Listed here are 9 crystals of three elements together with their net spin moment per atom and band gap, which were computed with LDA+U using GPAW. Each structure entered these calculations after a prior relaxation with PBE. The mean atomic mass needs no calculation of the crystal and is obtained from the formula alone.

```
crystal  structure  mean atomic mass (u)  net moment per atom (μB)  band gap (eV)
Al2FeF9      P-3m1                    23                     0.417            3.2
ZrMnO3         R3c                    39                     1.000            2.9
Li6CoO4   P4_2/nmc                    15                     0.273            2.1
Mn3TeO6        R-3                    39                     1.500            0.4
Ti3VO8       P-4m2                    27                     0.083            0.0
MnBiO3         R3m                    62                     0.800            0.0
BaMn2O3       Cmmm                    49                     1.447            0.0
MnSnO3         R3c                    44                     1.000            0.0
CdFeO2        Pmmm                    50                     0.000            0.0
```

Among the entries, Mn3TeO6 has the largest net spin moment per atom at 1.500 μB, while CdFeO2 has the smallest, at 0.000 μB. No consistent pattern links the net spin moment per atom to the mean atomic mass among the crystals listed. Averaged over the 5 entries that contain manganese, the net spin moment per atom is 1.149 μB, compared with 0.193 μB for the rest.